## Mean nearest-neighbour distance, electron affinity, ionisation energy and band gap for a set of films that contain antimony

The following table presents calculated values of the mean nearest-neighbour distance, electron affinity, ionisation energy and band gap for 7 films that contain antimony. The calculations were performed in the unnamed plane-wave code with PBEsol.

```
crystal          crystal structure    film  mean nearest-neighbour distance (Å)  electron affinity (eV)  ionisation energy (eV)  band gap (eV)
AlIn4Sb2P3(010)                R3m   4.3 Å                                2.500                    3.66                    5.24           1.58
AlGa4Sb5(11-20)                R3m   4.3 Å                                2.607                    3.87                    4.89           1.02
GaSb(11-20)               wurtzite  10.8 Å                                2.626                    3.89                    4.71           0.82
Ga5Sb3As2(100)                Imm2   8.4 Å                                2.518                    3.99                    4.69           0.70
Li3SbO4(100)                I4/mmm   6.2 Å                                1.983                    4.16                    5.71           1.55
In5Sb2AsP2(010)                 Cm   6.5 Å                                2.609                    4.57                    4.90           0.33
BSbO4(110)                I4_1/amd   8.9 Å                                1.589                    6.58                    8.11           1.53
```

The largest mean nearest-neighbour distance in the table belongs to GaSb(11-20), at 2.626 Å, while the smallest is that of BSbO4(110), at 1.589 Å. In most cases, a higher ionisation energy is accompanied by a smaller mean nearest-neighbour distance. In5Sb2AsP2(010) departs from this tendency: its ionisation energy is higher than that of Ga5Sb3As2(100) (4.90 eV against 4.69 eV), yet its mean nearest-neighbour distance is larger (2.609 Å against 2.518 Å).